# Basal-plane product of resistivity and mean free path, basal-plane phonon-limited resistivity at 300 K and Young's modulus of crystals of space group P3m1: calculated values

For 11 crystals of space group P3m1, the basal-plane product of resistivity and mean free path, basal-plane phonon-limited resistivity at 300 K and Young's modulus were calculated with the unnamed plane-wave code at the PBEsol level. The results are given in the table.

```
crystal   basal-plane product of resistivity and mean free path (×10⁻¹⁶ Ω m²)  basal-plane phonon-limited resistivity at 300 K (μΩ cm)  Young's modulus (GPa)
In2Cu2Au                                                                 10.7                                                        7                    101
NiAuSnSb                                                                  9.9                                                       10                    102
NiRhRu2                                                                   5.4                                                       11                    351
Cu2RhIr                                                                   6.8                                                       12                    273
CuAgIrRu                                                                  5.9                                                       12                    236
CuPtIrRu                                                                  5.2                                                       12                    292
AgRhRu2                                                                   4.8                                                       13                    275
Zr2HfCN2                                                                  8.6                                                       14                    437
NbVBC                                                                     7.8                                                       14                    401
WMoC                                                                      8.8                                                       15                    413
HfMoCN                                                                   11.2                                                       27                    445
```

The Young's modulus ranges from 101 GPa for In2Cu2Au to 445 GPa for HfMoCN. The Young's modulus and the basal-plane phonon-limited resistivity at 300 K are found to rise together in most cases.

Not every pair fits. For NiRhRu2 the Young's modulus is 351 GPa and the basal-plane phonon-limited resistivity at 300 K is 11 μΩ cm. For Cu2RhIr they are 273 GPa and 12 μΩ cm. The basal-plane phonon-limited resistivity at 300 K of NiRhRu2 is lower, although its Young's modulus is higher. The mean Young's modulus is 424 GPa for the 4 crystals that contain carbon and 233 GPa for those that do not.